For 12 crystals of space group I-4m2, the band gaps listed here were obtained from calculations with TASK, carried out in VASP. The crystal structures had previously been relaxed with r2SCAN, and these calculations were made on the relaxed structures. It should be understood that the mean atomic mass follows from the formula and is not a calculated result.

| crystal | band gap (eV) | mean atomic mass (u) |
|---|---|---|
| GaIn2Bi3 | 0.000 | 154.4 |
| Ge5C | 0.000 | 62.5 |
| GaIn2Sb3 | 0.259 | 110.8 |
| AlGa2In2Sb5 | 0.796 | 100.5 |
| SiGe5 | 1.057 | 65.2 |
| Zn3Hg2SeS4 | 1.287 | 80.5 |
| HfTiSi2S8 | 1.291 | 44.9 |
| AlGa2In2As5 | 1.346 | 77.1 |
| NbAlO4 | 2.512 | 30.6 |
| NbGaO4 | 2.624 | 37.8 |
| NbInO4 | 2.812 | 45.3 |
| Mg2Zn3SeS4 | 4.193 | 45.2 |

The band gap generally decreases as the mean atomic mass increases. Where the mean atomic mass is higher, the band gap is for the most part smaller. Compare Zn3Hg2SeS4 and Ge5C: the mean atomic mass is higher for Zn3Hg2SeS4 (80.5 u against 62.5 u), whereas the band gap of Zn3Hg2SeS4 is larger (1.287 eV against 0.000 eV). This does not follow the tendency. Another departure concerns Mg2Zn3SeS4 and NbAlO4. Although Mg2Zn3SeS4 possesses the higher mean atomic mass of the two, 45.2 u as opposed to 30.6 u, its band gap of 4.193 eV is larger than that of NbAlO4, which is 2.512 eV. A mean band gap of 2.649 eV is found for the 3 crystals that contain niobium, and one of 1.137 eV for all other crystals in the table.